## Calculated band gap and lattice parameter a of crystals of space group P6_3mc

Values of band gap and lattice parameter a are given for 8 crystals of space group P6_3mc. They were obtained from revPBE calculations run in GPAW.

\begin{tabular}{lrr}
\hline
crystal & band gap (eV) & a (Å) \\
\hline
ScGaAu & 0.000 & 4.4750 \\
NaSnN & 0.891 & 3.3824 \\
ScAuC & 0.407 & 3.8135 \\
ScAuGe & 0.000 & 4.3932 \\
Ga3As2P & 0.427 & 4.0384 \\
SiC & 2.224 & 3.1105 \\
HfC & 0.840 & 3.6854 \\
ScAlAu & 0.000 & 4.4884 \\
\hline
\end{tabular}

- Crystals that contain gold (4 in the table) average 0.102 eV in band gap, against 1.096 eV for the others.
- A larger band gap mostly goes with a smaller lattice parameter a in these crystals.
- Counter to this, Ga3As2P combines a larger band gap than ScAuC (0.427 eV against 0.407 eV) with a larger lattice parameter a (4.0384 Å against 3.8135 Å).